# Crystals that contain tungsten: products of resistivity and mean free path

The values in the table are computed ones: the products of resistivity and mean free path of 9 crystals that contain tungsten, from PBEsol runs in VASP. Unlike the other columns, the mean atomic mass needs no calculation. It follows from the formula.

```
crystal         mean atomic mass (u)  resistivity × mean free path (×10⁻¹⁶ Ω m²)
WSiC2 (P3m1)                      59                                        17.2
NbWCN (P3m1)                      76                                        41.5
NbW2CN2 (Amm2)                    83                                        12.6
TaW2CN2 (Amm2)                    98                                        13.1
VWGe (I4mm)                      102                                         7.9
NiWMo (P3m1)                     113                                         7.7
W3N2 (R-3m)                      116                                         7.8
Ti2W3 (I4/mmm)                   129                                         7.2
TaAgW2 (Cmm2)                    164                                         9.6
```

The largest product of resistivity and mean free path belongs to NbWCN (41.5 ×10⁻¹⁶ Ω m²), the smallest product of resistivity and mean free path to Ti2W3 (7.2 ×10⁻¹⁶ Ω m²). The mean atomic mass and the product of resistivity and mean free path broadly run against each other here. Where the mean atomic mass is higher, the product of resistivity and mean free path is mostly smaller. Compare TaAgW2 with NiWMo. Although TaAgW2 has a higher mean atomic mass (164 u versus 113 u), its product of resistivity and mean free path is larger (9.6 ×10⁻¹⁶ Ω m² versus 7.7 ×10⁻¹⁶ Ω m²). If we split the table into the 4 crystals that contain carbon and the rest, the mean product of resistivity and mean free path comes out at 21.1 ×10⁻¹⁶ Ω m² and 8.0 ×10⁻¹⁶ Ω m² respectively.